The following table gathers 11 crystals of space group Pmn2_1, together with their mean nearest-neighbour distance, density, formation energy and band gap as calculated at the r2SCAN level in VASP.

```json
[
  {"crystal": "NbWO4", "mean nearest-neighbour distance (Å)": 1.99, "density (g/cm³)": 8.246, "formation energy (eV/atom)": -2.3859, "band gap (eV)": 0.0},
  {"crystal": "Ga2AsP", "mean nearest-neighbour distance (Å)": 2.38, "density (g/cm³)": 4.752, "formation energy (eV/atom)": -0.4821, "band gap (eV)": 1.6},
  {"crystal": "LaLu2AlO6", "mean nearest-neighbour distance (Å)": 1.99, "density (g/cm³)": 7.682, "formation energy (eV/atom)": -3.5013, "band gap (eV)": 4.2},
  {"crystal": "TiPtSiGe", "mean nearest-neighbour distance (Å)": 2.55, "density (g/cm³)": 8.957, "formation energy (eV/atom)": -0.4706, "band gap (eV)": 0.0},
  {"crystal": "Cu2HgSiTe4", "mean nearest-neighbour distance (Å)": 2.59, "density (g/cm³)": 6.416, "formation energy (eV/atom)": -0.1485, "band gap (eV)": 0.4},
  {"crystal": "Ga2In4Sb3As3", "mean nearest-neighbour distance (Å)": 2.62, "density (g/cm³)": 5.526, "formation energy (eV/atom)": -0.2771, "band gap (eV)": 0.0},
  {"crystal": "AlInAsP", "mean nearest-neighbour distance (Å)": 2.43, "density (g/cm³)": 4.251, "formation energy (eV/atom)": -0.5201, "band gap (eV)": 1.8},
  {"crystal": "NiPdSiGe", "mean nearest-neighbour distance (Å)": 2.37, "density (g/cm³)": 7.815, "formation energy (eV/atom)": -0.3727, "band gap (eV)": 0.0},
  {"crystal": "Ag3Au3Sn2", "mean nearest-neighbour distance (Å)": 2.89, "density (g/cm³)": 12.497, "formation energy (eV/atom)": 0.0081, "band gap (eV)": 0.0},
  {"crystal": "Pt2SiSn", "mean nearest-neighbour distance (Å)": 2.54, "density (g/cm³)": 12.886, "formation energy (eV/atom)": -0.5921, "band gap (eV)": 0.0},
  {"crystal": "CdAg2SnS4", "mean nearest-neighbour distance (Å)": 2.46, "density (g/cm³)": 4.856, "formation energy (eV/atom)": -0.4589, "band gap (eV)": 0.7}
]
```

The formation energy is highest for Ag3Au3Sn2, at 0.0081 eV/atom, and lowest for LaLu2AlO6, at −3.5013 eV/atom. On the whole, the formation energy rises along with the mean nearest-neighbour distance: where the mean nearest-neighbour distance is larger, the formation energy is usually higher too. Contrary to this tendency, Pt2SiSn has a larger mean nearest-neighbour distance than NiPdSiGe (2.54 Å against 2.37 Å), while its formation energy is lower (−0.5921 eV/atom against −0.3727 eV/atom).